### Elastic constant C33 and lattice parameter c for a set of crystals of the CdI2 type

Below, 7 crystals of the CdI2 type are compared by their elastic constant C33 and lattice parameter c. Every entry is a calculated result, obtained with rVV10 in the unnamed code.

```
crystal  C33 (GPa)  c (Å)
SiS2         37.94  5.841
NiO2         49.70  4.282
SiO2         46.34  4.556
SiSe2        36.02  6.135
TaSe2        52.49  6.332
SnSe2        32.10  6.045
GeSe2        26.82  5.913
```

The elastic constant C33 ranges from 26.82 GPa for GeSe2 to 52.49 GPa for TaSe2. The lattice parameter c and the elastic constant C33 appear to vary independently of each other within this set.